The following table contains the mean nearest-neighbour distance, effective electron mass and density of 8 crystals of space group C2. These values were obtained by calculation with PBEsol, run in VASP 6.6.1. The mean atomic mass was determined from the chemical formula and not from the calculations.

\begin{tabular}{lrrrr}
\hline
crystal & mean nearest-neighbour distance (Å) & electron mass (mₑ) & mean atomic mass (u) & density (g/cm³) \\
\hline
Zn2GaIn3Te8 & 2.680 & 0.1 & 111.8 & 5.814 \\
AlAgTeS & 2.440 & 0.2 & 73.6 & 4.941 \\
AlGa3Cd2S8 & 2.311 & 0.2 & 51.2 & 3.849 \\
Lu4SO5 & 2.197 & 0.4 & 81.2 & 8.998 \\
LiAl4Ag3O8 & 1.866 & 0.4 & 35.4 & 4.747 \\
HfSiGeSnO8 & 1.730 & 0.7 & 43.8 & 3.835 \\
Ag2BiSbO4 & 2.050 & 0.7 & 76.3 & 7.359 \\
Cu5Ag3O4 & 1.885 & 1.1 & 58.8 & 6.787 \\
\hline
\end{tabular}

The largest mean nearest-neighbour distance in the table was that of Zn2GaIn3Te8 (2.680 Å), and the smallest was that of HfSiGeSnO8 (1.730 Å). On the whole, where the mean nearest-neighbour distance was larger, the effective electron mass was smaller. Compared with LiAl4Ag3O8, Ag2BiSbO4 had a larger mean nearest-neighbour distance, 2.050 Å against 1.866 Å, and yet a larger effective electron mass, 0.7 mₑ against 0.4 mₑ, contrary to the tendency.

Whether every one of these crystals could be synthesised was not addressed by the calculations. Some were known only as hypothetical structures.